Values of effective hole mass, effective electron mass, mean nearest-neighbour distance and shear modulus for 14 crystals that contain silicon are given below. They were computed with CP2K using LDA. Some of these crystals exist only on paper. Calculations of this kind cannot show which of them can be made.

| crystal | structure | hole mass (mₑ) | electron mass (mₑ) | mean nearest-neighbour distance (Å) | shear modulus (GPa) |
|---|---|---|---|---|---|
| ZnGa2SiAs4 | I-42m | 0.13 | 0.05 | 2.3833 | 46.7 |
| TiSiS4 | P-4m2 | 0.96 | 1.11 | 2.1944 | 17.9 |
| ZnSiN2 | R-3m | 0.66 | 0.44 | 1.9708 | 130.5 |
| TiSiO4 | Cmmm | 1.78 | 0.81 | 1.8102 | 152.7 |
| SiC | zinc blende | 0.52 | 0.28 | 1.8704 | 200.7 |
| SiGe | P-6m2 | 0.19 | 0.38 | 2.3560 | 61.4 |
| Si3SnC4 | P-43m | 0.58 | 0.47 | 1.9201 | 164.6 |
| SiGe | zinc blende | 0.17 | 0.26 | 2.3735 | 62.2 |
| SiGe | P3m1 | 0.17 | 0.32 | 2.3581 | 61.0 |
| SiSeS | P3m1 | 0.51 | 0.30 | 2.3573 | 31.3 |
| Si2SnC3 | I-4m2 | 0.47 | 0.28 | 1.9291 | 155.6 |
| Al2Si2TeS | P2/m | 0.35 | 0.35 | 2.3697 | 17.1 |
| CdSiAs2 | I-42d | 0.11 | 0.05 | 2.4168 | 35.0 |
| Mg2TiSiO6 | R3 | 1.67 | 2.04 | 1.8427 | 107.3 |

The data show a general tendency for shear modulus to fall as mean nearest-neighbour distance rises. One exception: mean nearest-neighbour distance is 2.3735 Å for SiGe (zinc blende) and 2.1944 Å for TiSiS4, while shear modulus is 62.2 GPa for SiGe (zinc blende) and 17.9 GPa for TiSiS4, so the shear modulus of SiGe (zinc blende) is higher despite its larger mean nearest-neighbour distance.